# Crystals of space group R-3m: minimum direct gap and density

The table below lists the minimum direct gap and density of 8 crystals of space group R-3m, calculated with SCAN+rVV10 in VASP 6.6.1. The mean atomic mass is not a result of the calculations. It follows directly from the chemical formula.

```
crystal  minimum direct gap (eV)  mean atomic mass (u)  density (g/cm³)
MgCN2                        5.1                  16.1             2.51
NaYO2                        5.2                  36.0             4.41
ZnCN2                        3.7                  26.4             4.20
YCuO2                        3.0                  46.1             5.04
Bi2Te3                       0.3                 160.2             7.77
YAgO2                        3.4                  57.2             5.83
YAuO2                        2.8                  79.5             8.09
BaCN2                        4.0                  44.3             3.66
```

Crystals with a higher mean atomic mass tend to have a higher density as well. The trend does not hold for every pair. Bi2Te3 has the higher mean atomic mass (160.2 u against 79.5 u), yet its density is lower than that of YAuO2 (7.77 g/cm³ against 8.09 g/cm³). The volume per atom of Bi2Te3 is 34.2 Å³, that of YAuO2 is 16.3 Å³. This difference outweighs the heavier atoms of Bi2Te3, and so Bi2Te3 is less dense than YAuO2. For the 3 entries that contain carbon, the density averages 3.46 g/cm³. For all other entries it averages 6.23 g/cm³. The highest density in the table belongs to YAuO2, with 8.09 g/cm³. The lowest belongs to MgCN2, with 2.51 g/cm³.